# Calculated volume per atom, density and density of states near the Fermi level for crystals that contain vanadium

For 6 crystals that contain vanadium, we calculated the volume per atom, density and density of states near the Fermi level with GAM, using VASP, and collect the results here. The mean atomic mass is not a calculated result but follows from the formula.

| crystal | structure | volume per atom (Å³) | density (g/cm³) | DOS within 0.2 eV of the Fermi level (states/eV per atom) | mean atomic mass (u) |
|---|---|---|---|---|---|
| VPt | CsCl type | 15.584 | 13.107 | 1.49 | 123.01 |
| VGa | Cmcm | 14.188 | 7.061 | 0.64 | 60.33 |
| VMoN | Imma | 11.248 | 7.918 | 0.53 | 53.63 |
| Nb2VCN2 | I4/mmm | 10.652 | 7.191 | 0.54 | 46.13 |
| VIr | P4/mmm | 13.787 | 14.643 | 1.10 | 121.58 |
| KBaV2O6 | Fm-3m | 12.068 | 5.151 | 0.26 | 37.43 |

As the density of states near the Fermi level rises, the mean atomic mass mostly rises too, though not in every case. Compare Nb2VCN2 and VMoN: Nb2VCN2 has the higher density of states near the Fermi level, 0.54 states/eV per atom against 0.53 states/eV per atom, yet its mean atomic mass of 46.13 u is lower than the 53.63 u found for VMoN. Of all entries, VPt has the highest density of states near the Fermi level, at 1.49 states/eV per atom, and KBaV2O6 the lowest, at 0.26 states/eV per atom.